Elastic constant C13 and c-axis phonon-limited electron mobility at 300 K of crystals that contain antimony from calculation

The elastic constant C13 and c-axis phonon-limited electron mobility at 300 K in this table belong to 13 crystals that contain antimony and result from calculations with PBEsol in Quantum ESPRESSO 7.5. For the mobility, the bands were fitted to HSE06 in VASP, and the electron–phonon couplings come from a GGA in Quantum ESPRESSO.

| crystal | C13 (GPa) | c-axis phonon-limited electron mobility at 300 K (cm²/(V s)) |
|---|---|---|
| B2SbAs (P-4m2) | 66 | 478.81 |
| Al2SbP (P-4m2) | 51 | 819.32 |
| Al2SbAs (P-4m2) | 46 | 1399.76 |
| B2SbP (R3m) | 42 | 600.50 |
| B3SbAs2 (P3m1) | 40 | 816.68 |
| B2SbAs (R3m) | 39 | 674.33 |
| InBSbP (R3m) | 37 | 329.26 |
| AlBSbP (P3m1) | 33 | 778.40 |
| InBSbP (P3m1) | 30 | 485.29 |
| NaSbN2 (R-3m) | 28 | 314.47 |
| AlSb (wurtzite) | 27 | 162.68 |
| GaBSbP (P3m1) | 27 | 153.68 |
| NaSbSe2 (R-3m) | 24 | 66.46 |

- The c-axis phonon-limited electron mobility at 300 K ranges from 66.46 cm²/(V s) for NaSbSe2 up to 1399.76 cm²/(V s) for Al2SbAs.
- You can see a tendency for the elastic constant C13 to be higher where the c-axis phonon-limited electron mobility at 300 K is higher.
- B3SbAs2 and B2SbAs (P-4m2) go against the tendency. The c-axis phonon-limited electron mobility at 300 K of B3SbAs2 is higher (816.68 cm²/(V s), compared with 478.81 cm²/(V s)), and still its elastic constant C13 is lower: 40 GPa compared with 66 GPa.
- B2SbAs (P-4m2) (478.81 cm²/(V s)) and InBSbP (P3m1) (485.29 cm²/(V s)) hardly differ in c-axis phonon-limited electron mobility at 300 K. Their elastic constant C13 values, 66 GPa and 30 GPa, differ clearly.